The table holds formation energy, effective hole mass and minimum direct gap for 14 crystals that contain antimony. The values come from r2SCAN calculations run in VASP 6.6.1. The mean atomic mass column follows directly from each formula.

| crystal | formation energy (eV/atom) | mean atomic mass (u) | hole mass (mₑ) | minimum direct gap (eV) |
|---|---|---|---|---|
| K3SbCl6 (Fm-3m) | -1.68 | 45.2 | 1.53 | 3.7 |
| LuSbO3 (R-3) | -2.57 | 68.9 | 3.16 | 3.7 |
| ScPb2SbO6 (P4/mmm) | -2.06 | 67.7 | 0.65 | 2.8 |
| Cs2AgSbCl6 (Fm-3m) | -1.51 | 70.8 | 0.41 | 2.7 |
| AlSb (zinc blende) | -0.26 | 74.4 | 0.20 | 2.0 |
| ScAl2GaSb4 (Cm) | -0.30 | 82.0 | 0.38 | 1.0 |
| Mg2Ge2Sb3P (C2) | -0.18 | 73.8 | 0.16 | 0.9 |
| Al3InSb2P2 (R3m) | -0.37 | 62.7 | 0.25 | 0.9 |
| Al2GaInSb4 (P-4m2) | -0.24 | 90.7 | 0.13 | 0.8 |
| Al4SbP3 (Amm2) | -0.55 | 40.3 | 0.27 | 0.8 |
| Rb6SbPTe8 (Amm2) | -0.79 | 105.4 | 1.47 | 0.6 |
| AlGa6Sb7 (Imm2) | -0.23 | 92.7 | 0.08 | 0.6 |
| AlGaIn2Sb4 (Cm) | -0.24 | 101.7 | 0.07 | 0.4 |
| In4SbP3 (P-43m) | -0.29 | 84.2 | 0.09 | 0.3 |

- Effective hole mass ranges from 0.07 mₑ for AlGaIn2Sb4 to 3.16 mₑ for LuSbO3.
- As a rule, a larger effective hole mass goes with a lower formation energy, though not in every case.
- Compare Mg2Ge2Sb3P with AlGaIn2Sb4: effective hole mass 0.16 mₑ against 0.07 mₑ, formation energy -0.18 eV/atom against -0.24 eV/atom. The effective hole mass of Mg2Ge2Sb3P is larger, yet its formation energy is higher.
- The 7 crystals that contain aluminium have a mean effective hole mass of 0.20 mₑ, the others one of 1.07 mₑ.